## Crystals of space group P-42m: band gaps

The table lists the band gaps of 10 crystals of space group P-42m, calculated with HSE06 in the unnamed code. The structures used here are those relaxed with PBEsol. The mean atomic mass comes from the formula alone, not from the calculations.

| crystal | mean atomic mass (u) | band gap (eV) |
|---|---|---|
| Zr3HfO8 | 48 | 5.817 |
| Sc2Ga5InN8 | 42 | 3.255 |
| InAgO | 80 | 0.000 |
| Si14SnC | 33 | 0.667 |
| Si14SnPb | 45 | 0.427 |
| LiInO | 46 | 0.000 |
| InCuO | 65 | 0.000 |
| Al2Ga5InN8 | 39 | 3.063 |
| YAl2InN4 | 39 | 2.487 |
| Al2InAsN4 | 37 | 0.000 |

In this table, the band gap and the mean atomic mass show no clear relation.